## Crystals of space group R3m, density of states near the Fermi level and formation energy

Table of density of states near the Fermi level and formation energy, calculated with PBEsol in Quantum ESPRESSO 7.5, covering 8 crystals of space group R3m. The column of mean atomic mass was worked out from the formulae, not calculated.

```
crystal      DOS within 0.2 eV of the Fermi level (states/eV per atom)  formation energy (eV/atom)  mean atomic mass (u)
Ti2Ta3Si2C3                                                       0.57                      -0.653                  73.1
Al2Cu2Rh                                                          0.47                      -0.203                  56.8
HgSnTeSe                                                          0.40                      -0.224                 131.5
Ga2Sb3P5                                                          0.28                       0.065                  66.0
ZrGe5Sn4                                                          0.22                       0.157                  92.9
Si3Ge3Sn4                                                         0.12                       0.126                  77.7
Al2Ga2Sb3P                                                        0.04                      -0.142                  73.7
Ga3BSb4                                                           0.04                       0.119                  88.4
```

- ZrGe5Sn4 has the highest formation energy, at 0.157 eV/atom. Ti2Ta3Si2C3 has the lowest, at -0.653 eV/atom.
- In crystals whose formation energy is higher, the density of states near the Fermi level is mostly lower.
- ZrGe5Sn4 goes against this: its formation energy is higher than that of Al2Ga2Sb3P (0.157 eV/atom against -0.142 eV/atom), yet its density of states near the Fermi level of 0.22 states/eV per atom is higher than the 0.04 states/eV per atom of Al2Ga2Sb3P.

These calculations do not show whether all of these crystals can be made. Some exist only on paper.